# Minimum direct gap and effective hole mass for a set of crystals that contain carbon

The table lists the minimum direct gap and effective hole mass of 19 crystals that contain carbon. All values were calculated with r2SCAN in GPAW 26.7.0.

| crystal | minimum direct gap (eV) | hole mass (mₑ) |
|---|---|---|
| Na2CO3 (C2/m) | 4.893 | 3.04 |
| SrCO3 (R-3c) | 5.484 | 2.77 |
| NaCNO (R3m) | 5.181 | 2.38 |
| ZrSi3C4 (P3m1) | 1.437 | 2.09 |
| CaHgC2O6 (R-3) | 3.468 | 1.89 |
| SiCO4 (P321) | 6.644 | 1.63 |
| Ti2Si3C5 (P3m1) | 1.487 | 1.55 |
| AgCNO (R3m) | 2.157 | 1.25 |
| TiC (zinc blende) | 0.699 | 0.92 |
| Hf3Si5C8 (P-4) | 0.809 | 0.89 |
| SnAs2H5CI3 (Amm2) | 1.485 | 0.84 |
| SnCO4 (P321) | 1.526 | 0.70 |
| Lu2H2C (I-4m2) | 1.647 | 0.53 |
| SiC (Imm2) | 1.933 | 0.46 |
| Si9C (I-4) | 1.350 | 0.34 |
| Al2TeC (R3m) | 0.940 | 0.28 |
| CaP2C (R-3m) | 1.057 | 0.28 |
| SrAs2C (R-3m) | 1.028 | 0.26 |
| GePbC2 (P-4m2) | 0.564 | 0.13 |

The effective hole mass is largest for Na2CO3, at 3.04 mₑ, and smallest for GePbC2, at 0.13 mₑ. Effective hole mass and minimum direct gap mostly rise together. A larger effective hole mass usually comes with a larger minimum direct gap. Compare ZrSi3C4 with SiC. The effective hole mass of ZrSi3C4 is larger, at 2.09 mₑ against 0.46 mₑ. But its minimum direct gap is smaller, at 1.437 eV against 1.933 eV. Another exception involves TiC and Si9C. TiC has the larger effective hole mass, with 0.92 mₑ compared with 0.34 mₑ for Si9C. Even so, its minimum direct gap of 0.699 eV is smaller than the 1.350 eV of Si9C. On average, the effective hole mass is 1.95 mₑ for the 7 crystals that contain oxygen. For the rest, it is 0.71 mₑ.